**Results for point defects in crystals that contain rhodium: density of states near the Fermi level, maximum shift of a host atom and outward shift of the neighbours**

The following table summarises the density of states near the Fermi level, maximum shift of a host atom and outward shift of the neighbours obtained so far for 12 point defects in crystals that contain rhodium. Every value comes from a calculation with PBEsol, run in GPAW.

```
crystal	crystal structure	defect	DOS within 0.4 eV of the Fermi level (states/eV per atom)	max. shift of a host atom (Å)	mean outward shift of neighbours (Å)
SrRh2	cubic Laves	Sr vacancy, cell of 23 atoms	1.3	0.121	-0.112
Nb3Rh	Pm-3n	Rh vacancy, cell of 31 atoms	1.0	0.017	-0.004
RhMo	R-3m	Rh-on-Mo antisite, −1% biaxial strain in the (0001) plane, cell of 32 atoms	1.0	0.026	-0.010
AlRh3	P6_3/mmc	Al-on-Rh antisite, cell of 24 atoms	1.0	0.126	-0.006
RhTe	NiAs type	Rh vacancy, cell of 31 atoms	0.6	0.142	-0.018
Ti2Ga2PtRh	P-6m2	Ga-on-Ti antisite, cell of 36 atoms	0.6	0.124	0.010
RhTe2	Pa-3	Te vacancy, cell of 23 atoms	0.6	0.339	-0.014
Al5Rh	Amm2	Rh-on-Al antisite (site 3 of 5), cell of 36 atoms	0.4	0.237	-0.022
Li2GaRh	F-43m	Li vacancy (next to 4 Li and 4 Rh), cell of 31 atoms	0.3	0.121	-0.107
Rh3Si2	P-3m1	Rh vacancy (11-fold site), cell of 29 atoms	0.3	0.221	-0.058
RhB	NiAs type	B vacancy, cell of 31 atoms	0.2	0.157	-0.023
Li4RhH4	I4/m	Rh vacancy, cell of 35 atoms	0.1	0.410	0.407
```

In most cases, the crystals whose density of states near the Fermi level is higher are those whose maximum shift of a host atom is smaller. Against this trend, the Rh vacancy in RhTe combines a higher density of states near the Fermi level than the Li vacancy in Li2GaRh (0.6 states/eV per atom versus 0.3 states/eV per atom) with a maximum shift of a host atom that is larger (0.142 Å versus 0.121 Å). Of all the entries, the Rh vacancy in Li4RhH4 shows the largest maximum shift of a host atom, namely 0.410 Å, and the Rh vacancy in Nb3Rh the smallest, namely 0.017 Å.